This table presents the density of states near the Fermi level and degree of spin polarisation near the Fermi level of 15 crystals of space group P6_3/mmc. The values were computed with WC using FLEUR. The crystal structures used in these calculations had previously been relaxed with PBEsol.

| crystal | DOS within 0.2 eV of the Fermi level (states/eV per atom) | degree of spin polarisation (%) |
|---|---|---|
| LaCrGe3 | 0.35 | 59.37 |
| YCrGe3 | 0.35 | 50.25 |
| MnBeN2 | 0.36 | 97.67 |
| GdCrGe3 | 0.42 | 65.36 |
| MnPtGe | 0.60 | 23.46 |
| Fe3Ge | 0.70 | 24.76 |
| GaFe3 | 0.81 | 19.49 |
| Mn2Sn | 0.82 | 21.01 |
| Co3Mo | 0.82 | 0.76 |
| Co | 0.90 | 64.00 |
| CrMo2N | 1.07 | 13.84 |
| FeSi | 1.09 | 50.29 |
| Fe2Pd | 1.16 | 74.37 |
| SmCrGe3 | 2.10 | 87.48 |
| NdAuPb | 4.07 | 89.73 |

The values of the degree of spin polarisation near the Fermi level and the density of states near the Fermi level vary independently of each other in this table, as far as can be seen. The degree of spin polarisation near the Fermi level is highest for MnBeN2, with 97.67 %, and lowest for Co3Mo, with 0.76 %.